Calculated minimum direct gap, refractive index and birefringence for crystals of two elements

Using VASP 6.6.1 with PBE+D3(BJ), the minimum direct gap, refractive index and birefringence were calculated for 8 crystals of two elements. The table shows the results. Before these calculations, the structures had been relaxed with another method, PBEsol.

| crystal | structure | minimum direct gap (eV) | long-wavelength refractive index | birefringence, extraordinary less ordinary index |
|---|---|---|---|---|
| AlF3 | R-3c | 7.8 | 1.4 | 0.0036 |
| CaF2 | fluorite | 7.7 | 1.5 | 0.0000 |
| SiC | zinc blende | 4.5 | 2.6 | 0.0000 |
| Si3N4 | P6_3/m | 4.5 | 2.1 | 0.0194 |
| Si3N4 | I-43d | 4.3 | 2.2 | 0.0000 |
| CsI | rock salt | 4.0 | 1.7 | 0.0000 |
| Si3N4 | Fd-3m | 3.4 | 2.3 | 0.0000 |
| SiC | P3m1 | 2.9 | 2.7 | 0.0395 |

Looking at the refractive index column, the highest value belongs to SiC (P3m1) (2.7) and the lowest to AlF3 (1.4). A higher refractive index mostly goes with a smaller minimum direct gap in this table. Compare SiC (zinc blende) with CsI. The refractive index of SiC (zinc blende) is higher (2.6 against 1.7), while its minimum direct gap is larger (4.5 eV against 4.0 eV). Grouping the crystals helps here: the 5 that contain silicon have a mean refractive index of 2.4, the rest a mean of 1.5.